For 13 crystals of space group R3m, we calculated formation energy and density of states near the Fermi level with LDA, using SIESTA. The results are given in the following table.

```
crystal   formation energy (eV/atom)  DOS within 0.2 eV of the Fermi level (states/eV per atom)
Hg2AsI                       -0.1651                                                      0.069
ScAuIN                       -0.8726                                                      0.031
In5Sb4P                      -0.0738                                                      0.045
TiMoGe                        0.0674                                                      0.902
Al2Au2C3                      0.8925                                                      0.411
In5Sb4As                     -0.0985                                                      0.045
NiPtSe2                      -0.1296                                                      0.576
CaSiGe                       -0.5208                                                      0.225
PdSnSb2                       0.0588                                                      0.406
In2SiS                       -0.1424                                                      0.185
NbVSiC                       -0.4784                                                      0.893
TiMoC                        -0.4883                                                      0.736
SiSn2C                        0.5948                                                      0.213
```

The formation energy does not follow the density of states near the Fermi level in any evident way for this set of crystals. The density of states near the Fermi level ranges from 0.031 states/eV per atom for ScAuIN to 0.902 states/eV per atom for TiMoGe. The mean density of states near the Fermi level is 0.446 states/eV per atom for the crystals outside the group of 3 that contain indium, and 0.092 states/eV per atom within that group. Although Al2Au2C3 and PdSnSb2 are very close in density of states near the Fermi level, at 0.411 states/eV per atom and 0.406 states/eV per atom, their values of the formation energy, 0.8925 eV/atom and 0.0588 eV/atom, are clearly apart.